What follows is a table of band gaps for 15 crystals that contain copper, computed with VASP 6.6.1 at the HSE06 level. The geometries come from an earlier relaxation with PBEsol and were kept as they were for the present calculations. The mean atomic mass is included for reference and comes from the formula, not from the calculations.

| crystal | band gap (eV) | mean atomic mass (u) |
|---|---|---|
| CdCu4HgSn2Te8 (Amm2) | 0.4 | 114.09 |
| Ta2Cu3 (P4/nmm) | 0.0 | 110.51 |
| LiIn2CuTe4 (I-4) | 1.5 | 101.32 |
| La4Cu2AgAuSe8 (P2) | 1.7 | 101.21 |
| GaCuTe2 (I-42d) | 1.3 | 97.12 |
| ZnCu2GeTe4 (I-4) | 0.5 | 96.94 |
| Ba2CuMoSe6 (I4/m) | 0.0 | 90.80 |
| GaInCu2Se4 (I-4) | 1.1 | 78.44 |
| ZnCu2GeSe4 (I-4) | 1.0 | 72.62 |
| MnCdCu4Si2Se8 (Pm) | 1.7 | 69.34 |
| Cr4AlCuSe8 (F-43m) | 1.0 | 66.45 |
| BaCuSF (P4/nmm) | 2.7 | 62.98 |
| Cu4SO (P-43m) | 2.4 | 50.37 |
| ZnCu2GeS4 (I-4) | 1.9 | 49.17 |
| ScGa2In3Cu6O12 (P-31m) | 2.0 | 45.92 |

The band gap decreases throughout the series ZnCu2GeS4 1.9 eV, ZnCu2GeSe4 1.0 eV, ZnCu2GeTe4 0.5 eV, in which only one element changes, going down its group. A higher mean atomic mass mostly goes together with a smaller band gap in this set, with some exceptions.

Set against ZnCu2GeSe4, La4Cu2AgAuSe8 breaks the pattern: with 101.21 u its mean atomic mass is higher than the 72.62 u of ZnCu2GeSe4, but with 1.7 eV its band gap is larger than the 1.0 eV of ZnCu2GeSe4. The 3 crystals that contain sulfur have a mean band gap of 2.3 eV, compared with 1.0 eV for the rest.